The table below lists the maximum atomic spin moment, distance to the site's neighbours, substitution energy and maximum gap near the Fermi level of 10 antimony-doped crystals that contain oxygen, all of which were calculated with r2SCAN in VASP.

\begin{tabular}{lrrrrrr}
\hline
crystal & crystal structure & defect & max. spin moment of an atom (μB) & mean distance to neighbours (Å) & substitution energy (eV) & max. gap near the Fermi level (eV) \\
\hline
HfVO4 & Pmn2\_1 & Sb-doped, cell of 24 atoms & 1.420 & 1.9958 & 2.8 & 0.43 \\
Mg3ZnGe2O8 & R-3m & Sb-doped, cell of 28 atoms & 0.183 & 1.9915 & 2.6 & 1.40 \\
Ba2ZnGe2O7 & P-42\_1m & Sb-doped, cell of 24 atoms & 0.205 & 1.9725 & 2.5 & 1.60 \\
Hf3SiO8 & Immm & Sb-doped, cell of 48 atoms & 0.271 & 2.0886 & 4.1 & 2.04 \\
BaTiB2O6 & R-3 & Sb-doped, cell of 40 atoms & 0.299 & 2.0889 & 7.0 & 2.39 \\
ZrHfGe2O8 & I-4 & Sb-doped, cell of 24 atoms & 0.270 & 1.9990 & 2.9 & 2.45 \\
Zr2HfTiO8 & I-4 & Sb-doped, cell of 48 atoms & 0.253 & 2.0153 & 7.0 & 2.59 \\
ZrSiO4 & I4\_1/amd & Sb-doped, cell of 36 atoms & 0.213 & 1.9224 & 8.4 & 2.63 \\
ScTaSi2O8 & I-4m2 & Sb-doped, cell of 36 atoms & 0.193 & 1.9219 & 8.4 & 2.88 \\
MgTiO3 & R3c & Sb-doped, cell of 40 atoms & 0.164 & 1.9999 & 6.6 & 3.30 \\
\hline
\end{tabular}

Crystals with a higher substitution energy tend to have a larger maximum gap near the Fermi level as well, although the trend is not strict. One pair that departs from this trend is Sb-doped HfVO4 and Sb-doped Ba2ZnGe2O7. Although the substitution energy of Sb-doped HfVO4 is higher (2.8 eV compared with 2.5 eV), its maximum gap near the Fermi level of 0.43 eV is smaller than the 1.60 eV found for Sb-doped Ba2ZnGe2O7. For the 3 crystals that contain titanium, the mean maximum gap near the Fermi level is 2.76 eV, and for all other crystals in the table it is 1.92 eV. The defect energies are for neutral defects, with atoms exchanged against the pure elements.